We calculated the maximum atomic spin moment and maximum gap near the Fermi level of 15 point defects in crystals that contain boron with HSE06@PBE in GPAW and list the results below. Geometries come from a separate, earlier relaxation with PBE.

```
crystal,crystal structure,defect,max. spin moment of an atom (μB),max. gap near the Fermi level (eV)
TaNbB2O8,I-4m2,"W-doped, cell of 48 atoms",0.60,2.95
GaBO3,R-3c,"B vacancy, cell of 39 atoms",0.51,2.83
LiGeBO4,I-4,"B vacancy, cell of 34 atoms",0.39,3.51
InBF4,Pnma,"O-doped, cell of 24 atoms",0.28,2.70
KBe2BO3F2,R32,"Ge-doped, cell of 36 atoms",0.20,3.49
CsBe2BO3F2,R32,"Ge-doped, cell of 36 atoms",0.19,3.33
NaMgBO3,C2/c,"Ge-doped, cell of 36 atoms",0.19,2.04
BN,–,"Ge-doped, sheet, cell of 32 atoms",0.18,2.97
Sr2MgB2O6,C2/m,25% Ge,0.17,2.33
AlGaB4N6,P3m1,"Ge-doped, cell of 48 atoms",0.17,2.13
B4PN3,Cm,"O-doped, cell of 32 atoms",0.14,1.15
AlBN2,P-4m2,"Pb-doped, cell of 32 atoms",0.12,2.58
BaZnBO3F,P-6,"F vacancy, cell of 27 atoms",0.10,2.73
Na3BN2,P2_1/c,"B interstitial, cell of 25 atoms",0.08,1.42
Al3GaB2N6,Cm,"Al interstitial, cell of 37 atoms",0.08,1.42
```

No crystal in the table exceeds the B vacancy in LiGeBO4 in maximum gap near the Fermi level, at 3.51 eV, and none falls below O-doped B4PN3, at 1.15 eV. Crystals with a larger maximum atomic spin moment tend to have a larger maximum gap near the Fermi level as well. Ge-doped NaMgBO3 is an exception: its maximum atomic spin moment is larger than that of the F vacancy in BaZnBO3F (0.19 μB against 0.10 μB), yet its maximum gap near the Fermi level is smaller (2.04 eV against 2.73 eV). Comparing O-doped InBF4 with Ge-doped BN gives a further deviation, since O-doped InBF4 combines the larger maximum atomic spin moment (0.28 μB, against 0.18 μB for Ge-doped BN) with the smaller maximum gap near the Fermi level (2.70 eV, against 2.97 eV). Crystals that contain nitrogen, 6 in number, average 1.95 eV in maximum gap near the Fermi level, while the remainder average 2.88 eV.